For this table we took 10 crystals that contain aluminium and ran MACE-MPA-0 calculations in MACE 0.3.16 to get their elastic constant C44, transverse speed of sound and formation energy.

```
crystal      structure  C44 (GPa)  transverse speed of sound (km/s)  formation energy (eV/atom)
Y3AlO6              R3      71.06                              3.71                       -3.46
Mg2Mn3AlSe8       R-3m      14.81                              1.93                       -0.73
AlGaIr2         P4/mmm     105.57                              2.37                       -0.68
Nb3AlC2       P6_3/mmc     127.58                              4.18                       -0.58
MgZnAl4Te8       F-43m      27.60                              1.86                       -0.47
LiAl2Co        Heusler      95.15                              4.20                       -0.40
ZrAlWC          P6_3mc      97.97                              3.09                       -0.39
AlIn2SbAs2       I-4m2      32.36                              2.13                       -0.24
InAlSb2            R3m      17.05                              2.03                       -0.13
AlIn2BSb4        P-4m2      24.35                              1.87                        0.12
```

- LiAl2Co stood out with the highest transverse speed of sound of the set, 4.20 km/s, and MgZnAl4Te8 with the lowest transverse speed of sound, 1.86 km/s.
- On the whole, transverse speed of sound and elastic constant C44 moved together here. Where the transverse speed of sound was higher, the elastic constant C44 was mostly higher.
- One exception was Y3AlO6 against AlGaIr2. Y3AlO6 had the higher transverse speed of sound (3.71 km/s against 2.37 km/s), yet its elastic constant C44 was lower, 71.06 GPa against 105.57 GPa.
- Among the 3 crystals that contain indium, the average transverse speed of sound was 2.01 km/s, against 3.05 km/s among all the others.